Listed here are 14 films with (110) faces with their surface energy and density of states near the Fermi level, calculated at the PBEsol level using SIESTA 5.4.2.

```
crystal        crystal structure    film  surface energy (J/m²)  DOS within 0.2 eV of the Fermi level (states/eV per atom)
WMo3(110)                 P4/mmm   6.7 Å                    3.4                                                        1.0
Al2CoAg(110)                P4mm   6.8 Å                    1.4                                                        0.6
Ti2CuRu(110)              P4/mmm   8.6 Å                    2.4                                                        1.0
FeCo(110)              CsCl type   9.9 Å                    2.9                                                        0.6
CdO(110)               rock salt   5.0 Å                    1.7                                                        0.4
TaNbP2(110)                 Pmm2   3.5 Å                    2.5                                                        0.8
Ni(110)                      fcc   3.7 Å                    3.0                                                        2.0
Sn(110)                      fcc   8.4 Å                    0.5                                                        0.6
Li2ScAg2(110)               C2/m  10.4 Å                    1.2                                                        0.5
CoNi2Cu2(110)             I4/mmm   3.5 Å                    2.7                                                        1.3
Ta2CoRu(110)              P4/mmm   4.3 Å                    2.6                                                        0.8
CoNiSi2(110)              P4/mmm   5.9 Å                    1.2                                                        0.5
ZrTiN2(110)               P4/mmm   6.7 Å                    1.6                                                        0.4
LiIn2Ru(110)             Heusler   9.1 Å                    1.1                                                        0.5
```

Of the crystals in the table, WMo3(110) has the highest surface energy (3.4 J/m²) and Sn(110) the lowest (0.5 J/m²). The table shows a general trend of higher surface energies in crystals with higher densities of states near the Fermi level. Sn(110) does not fit this tendency: its density of states near the Fermi level is higher than that of CdO(110) (0.6 states/eV per atom against 0.4 states/eV per atom), yet its surface energy is lower (0.5 J/m² against 1.7 J/m²).